Mean nearest-neighbour distance and band gap across crystals that contain arsenic

The table lists the mean nearest-neighbour distance and band gap of 12 crystals that contain arsenic, calculated with r2SCAN in VASP 6.6.1. The calculations do not produce the mean atomic mass. The formula determines it.

| crystal | structure | mean nearest-neighbour distance (Å) | mean atomic mass (u) | band gap (eV) |
|---|---|---|---|---|
| Hg3As2 | Pn-3m | 2.81 | 150.32 | 0.00 |
| In3Sb2As | I-4m2 | 2.76 | 110.48 | 0.00 |
| Cd4As2Se | P-6m2 | 2.58 | 96.92 | 0.00 |
| InBSbAs | Pm | 2.36 | 80.58 | 0.00 |
| GaInCdSiAs4 | I-4 | 2.45 | 78.09 | 0.71 |
| Cd2GeSnAsP3 | Pc | 2.43 | 73.00 | 0.00 |
| AlInAs2 | I-42d | 2.50 | 72.91 | 1.30 |
| Al2Ga2InAs5 | R3m | 2.47 | 68.28 | 0.72 |
| Ga3As2P | Cmc2_1 | 2.39 | 65.00 | 1.29 |
| CuSiAsS | R3m | 2.22 | 49.65 | 0.40 |
| AlBAs2 | P3m1 | 2.20 | 46.91 | 0.54 |
| Al5GaAsPN4 | P3 | 1.98 | 30.55 | 1.11 |

Cd2GeSnAsP3 and AlInAs2 have nearly the same mean atomic mass, 73.00 u and 72.91 u, but clearly different band gaps, 0.00 eV and 1.30 eV. Crystals with a higher mean atomic mass mostly have a smaller band gap. AlInAs2 and AlBAs2 go the other way. AlInAs2 has the higher mean atomic mass, 72.91 u against 46.91 u, and still its band gap is larger, 1.30 eV against 0.54 eV. We see a further exception in GaInCdSiAs4 versus CuSiAsS. The mean atomic mass of GaInCdSiAs4 is higher (78.09 u against 49.65 u for CuSiAsS), and still the band gap of GaInCdSiAs4 is larger, at 0.71 eV against 0.40 eV. Splitting the table, the 4 crystals that contain gallium give a mean band gap of 0.96 eV, the remaining ones 0.28 eV.

Some of these crystals exist only on paper, and calculations of this kind do not show whether all of them can be made.